A table of 10 films with (11-20) faces that contain selenium is given below, with the mean nearest-neighbour distance, band gap, surface energy and ionisation energy of each. These quantities were computed with PBEsol, and VASP 6.6.1 was used for the calculations.

```
crystal	crystal structure	film	mean nearest-neighbour distance (Å)	band gap (eV)	surface energy (J/m²)	ionisation energy (eV)
SnPbSeS(11-20)	P3m1	6.2 Å	2.621	0.7	0.400	4.85
Sn2SeS(11-20)	R-3m	8.3 Å	2.671	0.7	0.279	4.55
NaInSe2(11-20)	R-3m	9.9 Å	2.703	1.0	0.452	4.95
In4CdP4Se(11-20)	R3m	8.4 Å	2.518	1.2	0.598	5.30
TlBiTeSe(11-20)	R3m	4.4 Å	2.823	1.2	0.277	4.78
ZnHgSeS(11-20)	P3m1	8.0 Å	2.382	1.3	0.151	5.66
Cd2SeS(11-20)	R3m	8.4 Å	2.509	1.5	0.355	5.85
ZnCdSe2(11-20)	R3m	8.3 Å	2.455	1.6	0.319	5.73
Cd2TeSe(11-20)	R3m	4.5 Å	2.619	1.9	0.239	5.55
ZnHgTeSe(11-20)	P3m1	4.3 Å	2.470	2.0	0.190	5.63
```

In general, the ionisation energy tends to be higher where the band gap is larger. This is a tendency, not a strict rule. The trend does not hold everywhere. Compared with Cd2SeS(11-20), ZnHgTeSe(11-20) has a larger band gap (2.0 eV against 1.5 eV), but its ionisation energy is lower (5.63 eV against 5.85 eV). A second case of this kind is given by Cd2TeSe(11-20) and ZnHgSeS(11-20). The band gap is 1.9 eV for Cd2TeSe(11-20) and 1.3 eV for ZnHgSeS(11-20), so it is larger for Cd2TeSe(11-20). The ionisation energy, however, is 5.55 eV for Cd2TeSe(11-20) and 5.66 eV for ZnHgSeS(11-20), which means that it is lower for Cd2TeSe(11-20).